Effective hole mass and minimum direct gap of crystals that contain aluminium

Here we give the effective hole mass and minimum direct gap of 10 crystals that contain aluminium. The values come from LDA calculations in FLEUR. Before these calculations, all structures had been relaxed with PBEsol.

```
crystal           hole mass (mₑ)  minimum direct gap (eV)
AlIn4N5 (I4/mmm)            0.60                     1.04
Al4As3P (Amm2)              0.25                     1.31
YAlO3 (R-3c)                0.94                     5.08
Al2AsP (R3m)                0.28                     2.09
YAlO3 (P3m1)                1.30                     3.05
AlBAs2 (P-4m2)              0.22                     0.60
AlInAs2 (P-4m2)             0.09                     0.50
Al2SbAs (R3m)               0.18                     0.33
ZnAl2S4 (spinel)            0.60                     2.32
AlAs (wurtzite)             0.27                     1.65
```

YAlO3 (P3m1) has the largest effective hole mass in the table, 1.30 mₑ. AlInAs2 has the smallest, 0.09 mₑ. Crystals with a larger minimum direct gap mostly have a larger effective hole mass as well. There are exceptions. AlIn4N5 and AlAs are a counterexample. With 1.65 eV against 1.04 eV, AlAs has the larger minimum direct gap. But its effective hole mass is smaller: 0.27 mₑ, against 0.60 mₑ for AlIn4N5. Split the table in two. The 6 crystals that contain arsenic have a mean effective hole mass of 0.21 mₑ. The remaining ones average 0.86 mₑ.